VASP 6.6.1 calculations at the PBEsol level were carried out for 8 crystals of space group Imm2, and the resulting Poisson's ratio, effective hole mass, linear thermal expansion coefficient at 300 K and estimated Vickers hardness are tabulated below.

| crystal | Poisson's ratio | hole mass (mₑ) | linear thermal expansion at 300 K (×10⁻⁶/K) | estimated Vickers hardness (GPa) |
|---|---|---|---|---|
| Al2InAs3 | 0.2775 | 0.2 | 4.3 | 5 |
| Al2InSb3 | 0.2786 | 0.1 | 4.3 | 4 |
| Ga3AsP2 | 0.2403 | 0.2 | 5.4 | 8 |
| AlGaInP3 | 0.2731 | 0.2 | 3.6 | 6 |
| AlGaInAs3 | 0.2720 | 0.1 | 4.4 | 5 |
| AlIn2P3 | 0.2864 | 0.2 | 3.9 | 5 |
| Al2InP3 | 0.2818 | 0.3 | 3.4 | 6 |
| B3P2N | 0.1491 | 0.3 | 3.5 | 29 |

The linear thermal expansion coefficient at 300 K ranges from 3.4 ×10⁻⁶/K for Al2InP3 to 5.4 ×10⁻⁶/K for Ga3AsP2. Where the linear thermal expansion coefficient at 300 K is larger, the effective hole mass is, as a rule, smaller. Against this trend, the effective hole mass of Ga3AsP2 (0.2 mₑ) is larger than that of Al2InSb3 (0.1 mₑ), even though the linear thermal expansion coefficient at 300 K of Ga3AsP2 (5.4 ×10⁻⁶/K) is larger than that of Al2InSb3 (4.3 ×10⁻⁶/K). A mean linear thermal expansion coefficient at 300 K of 4.7 ×10⁻⁶/K is found for the 3 crystals that contain arsenic, compared with 3.7 ×10⁻⁶/K for the remainder.